# Crystals of space group R3m that contain carbon: lattice parameter a and density of states near the Fermi level

r2SCAN+rVV10 calculations in VASP gave the lattice parameter a and density of states near the Fermi level listed here for 11 crystals of space group R3m that contain carbon. The mean atomic mass follows from the formula alone and was not calculated.

| crystal | a (Å) | mean atomic mass (u) | DOS within 0.2 eV of the Fermi level (states/eV per atom) |
|---|---|---|---|
| Si2C3 | 2.7762 | 18.4 | 0.14 |
| Ge2C3 | 2.8708 | 36.3 | 0.12 |
| Si2GeC2 | 2.8866 | 30.6 | 0.21 |
| TiWC | 3.0030 | 81.2 | 0.66 |
| HfSi4Ge2C3 | 3.0594 | 47.2 | 0.23 |
| GeSn2C2 | 3.1611 | 66.8 | 0.27 |
| TaSiC2 | 3.1654 | 58.3 | 0.37 |
| ZrTaCN | 3.1965 | 74.5 | 0.29 |
| GeSnC2 | 3.3569 | 53.8 | 0.15 |
| NbSnPbC | 3.3820 | 107.7 | 0.46 |
| HfSnPbC | 3.4716 | 129.1 | 0.25 |

A higher density of states near the Fermi level tends to go with a higher mean atomic mass. Compare TaSiC2 and HfSnPbC: the density of states near the Fermi level of TaSiC2 is higher (0.37 states/eV per atom against 0.25 states/eV per atom), but its mean atomic mass is lower (58.3 u against 129.1 u).